This page collects calculated volume per atom and elastic constant C33 for 15 crystals that contain silicon. The calculations used r2SCAN as implemented in VASP. The mean atomic mass is not a calculated result. It follows from the formula.

| crystal | structure | volume per atom (Å³) | C33 (GPa) | mean atomic mass (u) |
|---|---|---|---|---|
| LaNbSi2O8 | I-4m2 | 11.9 | 449.3 | 34.66 |
| Si2Sn | I-4m2 | 24.6 | 122.8 | 58.29 |
| Si13Ge | R3 | 20.3 | 204.8 | 31.27 |
| WSi2 | P6_222 | 13.3 | 446.0 | 80.00 |
| SnSiO4 | P-42_1m | 9.8 | 594.5 | 35.13 |
| Ga2SiSe | I-42d | 23.2 | 103.5 | 61.63 |
| Si2Sn | P3m1 | 24.5 | 156.5 | 58.29 |
| Si3Ge | P3m1 | 20.7 | 216.8 | 39.22 |
| Si5Sn | P3m1 | 22.3 | 181.9 | 43.19 |
| Si2Ge | P3m1 | 20.9 | 195.1 | 42.93 |
| SiC3 | P-4m2 | 8.0 | 699.8 | 16.03 |
| CdCuAgSiSe4 | I-4 | 24.0 | 72.2 | 78.47 |
| Si7Ge | P-4m2 | 20.4 | 164.1 | 33.65 |
| SrSi2Ge2 | P-3m1 | 22.9 | 80.6 | 57.81 |
| Si2Pb | P3m1 | 25.8 | 126.2 | 87.79 |

The elastic constant C33 is highest for SiC3 and lowest for CdCuAgSiSe4, with values of 699.8 GPa and 72.2 GPa. Sorting by volume per atom roughly reverses the order by elastic constant C33: a larger volume per atom mostly goes with a lower elastic constant C33. Si2Sn (P3m1) and SrSi2Ge2 break the pattern. Si2Sn (P3m1) has the larger volume per atom, 24.5 Å³ to 22.9 Å³, but its elastic constant C33 is higher, 156.5 GPa to 80.6 GPa. Likewise, Si2Pb has a larger volume per atom than CdCuAgSiSe4 (25.8 Å³ against 24.0 Å³) but an elastic constant C33 that is higher (126.2 GPa against 72.2 GPa). Down the group, the elastic constant C33 drops steadily (Si2Ge 195.1 GPa, Si2Sn (P3m1) 156.5 GPa, Si2Pb 126.2 GPa).